# Formation energies of crystals of space group P-3m1

Below are calculated formation energies for 15 crystals of space group P-3m1. Method: PBE+D3(BJ), program: GPAW. Mean atomic mass comes from the formula alone, not from the calculations.

\begin{tabular}{lrr}
\hline
crystal & mean atomic mass (u) & formation energy (eV/atom) \\
\hline
PbSb4Te7 & 132.3 & -0.159 \\
In4PbTe7 & 130.0 & -0.258 \\
PtWSe2S2 & 100.2 & -0.349 \\
PtSnSe4 & 104.9 & -0.362 \\
VSnSe2S2 & 65.3 & -0.531 \\
TaBrN & 91.6 & -0.533 \\
Zn2Ga2S5 & 47.8 & -0.664 \\
TiTeSe & 84.8 & -0.798 \\
CoAg2GeO4 & 51.4 & -0.821 \\
ZrPtSe2S2 & 84.7 & -0.892 \\
Ti2SeS2 & 47.8 & -0.992 \\
ZrPtS4 & 69.1 & -1.072 \\
Ti2TaSe2S4 & 62.5 & -1.242 \\
ZrHf2NbS8 & 66.5 & -1.536 \\
ZrSnO4 & 45.7 & -2.402 \\
\hline
\end{tabular}

There is a rough trend. A higher mean atomic mass usually comes with a higher formation energy. Compare ZrPtS4 and Zn2Ga2S5: ZrPtS4 has a mean atomic mass of 69.1 u and Zn2Ga2S5 one of 47.8 u, so ZrPtS4 has the higher mean atomic mass. Its formation energy is lower, though: -1.072 eV/atom for ZrPtS4, -0.664 eV/atom for Zn2Ga2S5. A similar mean atomic mass doesn't mean a similar formation energy. VSnSe2S2 has 65.3 u and ZrHf2NbS8 has 66.5 u, but their formation energy comes out at -0.531 eV/atom and -1.536 eV/atom.